For this screening we calculated the band gaps of 13 crystals of space group Amm2 that contain oxygen using LAK as implemented in VASP, and the results are collected in the table. The crystal structures were relaxed beforehand with r2SCAN. Mean atomic masses are included for reference. They come from the formulas, not from the calculations.

| crystal | band gap (eV) | mean atomic mass (u) |
|---|---|---|
| HfPbO3 | 3.3 | 86.7 |
| ScPb2BiO6 | 0.2 | 76.4 |
| ZrSn2Pb3O9 | 3.5 | 72.9 |
| Hf4ZnCdO10 | 4.2 | 65.7 |
| ZrHf6SnO16 | 4.9 | 64.0 |
| CsScHf2O6 | 4.1 | 63.1 |
| ScSn2BiO6 | 0.0 | 58.7 |
| RbScHf2O6 | 4.0 | 58.3 |
| IrMoO5 | 0.0 | 52.6 |
| LiHf2FeO6 | 1.2 | 51.6 |
| ScGe2BiO6 | 0.0 | 49.5 |
| TiWO5 | 0.0 | 44.5 |
| Zr2HfSiO8 | 4.3 | 43.1 |

There is no clear link between the mean atomic mass and the band gap in these results. A nearly equal mean atomic mass, 58.7 u for ScSn2BiO6 and 58.3 u for RbScHf2O6, does not mean a similar band gap: here it is 0.0 eV against 4.0 eV.